# Computed electron affinity and minimum direct gap for films that contain nitrogen

I calculated the electron affinity and minimum direct gap of 8 films that contain nitrogen with rSCAN in VASP, and the table below lists the results. Geometries: relaxed earlier with PBE, then kept fixed for these calculations.

```
crystal         crystal structure   film  electron affinity (eV)  minimum direct gap (eV)
ZnGeN2(11-20)                 R3m  9.7 Å                     5.2                     0.41
Si2GeN4(010)               P2_1/m  7.5 Å                     4.9                     1.20
InN(10-10)               wurtzite  9.3 Å                     4.9                     0.48
AlGaPN(11-20)                P3m1  5.3 Å                     4.4                     1.47
GaAlN2(11-20)                 R3m  4.7 Å                     4.0                     1.69
YInN2(100)                 P4/nmm  8.6 Å                     3.8                     0.18
BeSiN2(110)                 I-42d  7.2 Å                     3.6                     3.00
SrMg2N2(11-20)              P-3m1  5.5 Å                     3.0                     0.45
```

The minimum direct gap does not follow the electron affinity in any obvious way here.